Summary of density of states near the Fermi level and maximum atomic spin moment in crystals that contain cobalt

The table lists density of states near the Fermi level and maximum atomic spin moment for 13 crystals that contain cobalt, calculated with PBEsol in FLEUR. The geometries come from an earlier r2SCAN relaxation.

| crystal | DOS within 0.2 eV of the Fermi level (states/eV per atom) | max. spin moment of an atom (μB) |
|---|---|---|
| InFeCo2 (Heusler) | 0.40 | 2.8 |
| CrAl2FeCo4 (R-3m) | 0.60 | 2.7 |
| CoNi3 (I4/mmm) | 1.35 | 1.8 |
| AlCoNi (half-Heusler) | 1.68 | 1.4 |
| CoRu7 (P-6m2) | 0.88 | 1.2 |
| TiTaCoRu (P4mm) | 0.81 | 1.2 |
| AlCoCuIr (P3m1) | 0.93 | 1.2 |
| TaCo (WC type) | 1.42 | 0.8 |
| CaCo2As2 (I4/mmm) | 0.55 | 0.7 |
| TiAl3Co3Mo (R-3m) | 0.80 | 0.5 |
| Al4Co2Ni (Cm) | 0.53 | 0.4 |
| Al2CoNi (Heusler) | 0.74 | 0.2 |
| TiCoGe (P-62m) | 0.90 | 0.1 |

In this set, the maximum atomic spin moment does not follow the density of states near the Fermi level in any clear way. InFeCo2 shows the largest maximum atomic spin moment here (2.8 μB), while TiCoGe shows the smallest (0.1 μB).